Calculated values of the minimum optical phonon frequency and maximum zone-centre phonon frequency without LO shift are presented for 16 crystals of space group Cmmm. The calculations were carried out with UPET 0.3.1 at the PET-OMAD-S level. The mean atomic mass requires no calculation, as it is fixed by the chemical formula.

| crystal | mean atomic mass (u) | min. optical phonon at Γ (cm⁻¹) | max. phonon at Γ, no LO shift (cm⁻¹) |
|---|---|---|---|
| NbSbTe4 | 120.8 | -75.0 | 188 |
| TiW | 115.9 | 131.7 | 235 |
| W2Te3O3 | 99.8 | -38.4 | 718 |
| AlWSe4 | 87.8 | -30.2 | 363 |
| Ge3SnSe4 | 81.6 | -87.0 | 162 |
| Al3Rh2Ir | 79.8 | 120.4 | 349 |
| NbBiO4 | 61.0 | -145.9 | 724 |
| W3N8 | 60.3 | -238.7 | 887 |
| LiGa2As2 | 59.2 | -196.9 | 382 |
| TiNb5N6 | 49.7 | -252.5 | 613 |
| Si2SnPbO8 | 42.5 | 84.8 | 791 |
| CrWO6 | 41.5 | -597.7 | 993 |
| Sc7InN8 | 33.8 | 120.9 | 630 |
| RuSiO4 | 32.2 | 86.2 | 865 |
| Sc7GaN8 | 31.0 | 94.6 | 654 |
| Sc7AlN8 | 28.4 | 156.8 | 675 |

No clear relationship between the minimum optical phonon frequency and the maximum zone-centre phonon frequency without LO shift emerges from this table.

In the table of phonon frequencies, a negative value represents an imaginary frequency. Its presence shows that the structure, as given, is not stable.